Computed volume per atom, Poisson's ratio and maximum zone-centre phonon frequency without LO shift for a set of crystals of three elements

Listed below are 8 crystals of three elements and their volume per atom, Poisson's ratio and maximum zone-centre phonon frequency without LO shift, each computed in LAMMPS with Stillinger-Weber.

```
crystal          volume per atom (Å³)  Poisson's ratio  max. phonon at Γ, no LO shift (cm⁻¹)
ZnHgS2 (Cm)                     22.34             0.36                                 445.9
ZnCd6S7 (Cm)                    24.06             0.24                                 423.4
Cd5SeS4 (Cm)                    25.38             0.23                                 377.6
Hg6TeS5 (C2)                    26.38             0.34                                 344.5
Cd5Se4S (Imm2)                  27.09             0.25                                 355.2
Cd3TeS2 (P3m1)                  27.59             0.26                                 361.9
Zn4HgTe5 (R3m)                  29.38             0.33                                 275.3
ZnHg2Te3 (Imm2)                 31.81             0.34                                 258.6
```

The volumes per atom roughly run against the maximum zone-centre phonon frequencies without LO shift, with the smaller volumes per atom found mostly among the crystals of higher maximum zone-centre phonon frequency without LO shift. Compare Cd3TeS2 and Hg6TeS5: the maximum zone-centre phonon frequency without LO shift is higher for Cd3TeS2 (361.9 cm⁻¹ against 344.5 cm⁻¹), whereas the volume per atom of Cd3TeS2 is larger (27.59 Å³ against 26.38 Å³). This does not follow the tendency.

The mean maximum zone-centre phonon frequency without LO shift is 310.1 cm⁻¹ among the 4 crystals that contain tellurium and 400.5 cm⁻¹ among those that do not. Of the crystals listed, ZnHgS2 has the highest maximum zone-centre phonon frequency without LO shift, 445.9 cm⁻¹, and ZnHg2Te3 has the lowest maximum zone-centre phonon frequency without LO shift, 258.6 cm⁻¹.